Ionisation energy and mean nearest-neighbour distance of films with (10-10) faces

Here we look at 8 films with (10-10) faces. For each one, the ionisation energy and mean nearest-neighbour distance were computed with PBEsol, using Quantum ESPRESSO 7.5, and the results are collected in the table.

```
crystal	crystal structure	film	ionisation energy (eV)	mean nearest-neighbour distance (Å)
Li3N(10-10)	P6/mmm	12.5 Å	2.83	2.003
VAlC2(10-10)	P6_3mc	5.7 Å	5.22	1.949
Al3GaIn2N6(10-10)	–	9 Å, In at the surface	5.20	1.931
NaLaTe2(10-10)	R-3m	6.6 Å	4.33	3.041
Sc2InN3(10-10)	P-3m1	5.6 Å	3.94	2.025
Sc2AlGa3N6(10-10)	P31m	14.8 Å	4.25	1.929
BaCl2(10-10)	P-62m	20.8 Å	6.84	3.068
BN(10-10)	wurtzite	6.6 Å	5.79	1.418
```

Of all the crystals listed, BaCl2(10-10) has the highest ionisation energy and Li3N(10-10) the lowest ionisation energy, with 6.84 eV and 2.83 eV. If you look for a link between ionisation energy and mean nearest-neighbour distance here, you will not find a clear one. Splitting the table helps here. Crystals that contain nitrogen, 5 in all, average 4.40 eV in ionisation energy, and the rest average 5.46 eV.